For 9 crystals of space group P-6m2, the table gives formation energy, minimum optical phonon frequency and maximum zone-centre phonon frequency without LO shift as calculated with PET-OMat-S+D3(BJ) in UPET 0.3.1. The mean atomic mass follows directly from each formula.

```
crystal   mean atomic mass (u)  formation energy (eV/atom)  min. optical phonon at Γ (cm⁻¹)  max. phonon at Γ, no LO shift (cm⁻¹)
AlB2PN2                     18                       -0.18                          -538.38                                1244.7
WMo3S8                      61                       -1.00                            17.56                                 461.9
WMoS4                       68                       -0.98                            25.58                                 460.0
Al2TeSe                     65                       -0.44                            20.11                                 446.6
WMoTe2S2                   100                       -0.48                            30.63                                 436.4
GaTlSeS                     96                       -0.35                            17.10                                 307.3
GaTe                        99                       -0.31                            20.92                                 277.1
Ba3Se2S                    100                       -2.07                            30.98                                 238.2
InSe                        97                       -0.49                            19.34                                 220.9
```

A higher mean atomic mass tends to go with a lower maximum zone-centre phonon frequency without LO shift. One exception is WMoTe2S2. Its mean atomic mass is higher than that of InSe, 100 u against 97 u, but its maximum zone-centre phonon frequency without LO shift is higher, 436.4 cm⁻¹ against 220.9 cm⁻¹. Averaged over the 4 crystals that contain selenium, the maximum zone-centre phonon frequency without LO shift is 303.2 cm⁻¹, against 576.0 cm⁻¹ for the others. In this table a negative frequency stands for an imaginary one, which means the structure is not stable in this form.